## Density and volume per atom for crystals of space group I-4m2

Here are density and volume per atom for 11 crystals of space group I-4m2. The calculations used PET-MAD-S 1.6 and were carried out in UPET. The mean atomic mass is derived from the formula, not from the calculations.

| crystal | density (g/cm³) | volume per atom (Å³) | mean atomic mass (u) |
|---|---|---|---|
| LuScAs2O8 | 5.702 | 12.080 | 41.48 |
| Ti2CO2 | 3.666 | 12.660 | 27.95 |
| GaIn2N3 | 6.711 | 14.079 | 56.90 |
| Ga2InB2P5 | 4.117 | 17.372 | 43.08 |
| ZrTi2WGe4 | 7.769 | 17.668 | 82.66 |
| LaAgSO | 6.036 | 20.277 | 73.71 |
| ZnHg6S7 | 7.063 | 25.078 | 106.67 |
| In2SnSe4 | 5.956 | 26.456 | 94.89 |
| ScGaGeTe4 | 5.778 | 28.644 | 99.67 |
| In3Sb2As | 5.617 | 32.660 | 110.48 |
| PbBi2Te4 | 7.348 | 36.658 | 162.22 |

The volume per atom ranges from 12.080 Å³ for LuScAs2O8 to 36.658 Å³ for PbBi2Te4. Where the volume per atom is larger, the mean atomic mass is usually higher too. Compare Ti2CO2 with LuScAs2O8. The volume per atom of Ti2CO2, 12.660 Å³, is larger than the 12.080 Å³ of LuScAs2O8. The mean atomic mass of Ti2CO2, 27.95 u, is lower than the 41.48 u of LuScAs2O8. This goes against the tendency. The 3 crystals that contain oxygen have a mean volume per atom of 15.006 Å³. The others have a mean of 24.827 Å³. Whether all of these crystals can be made is not shown by these calculations. Some have never been made.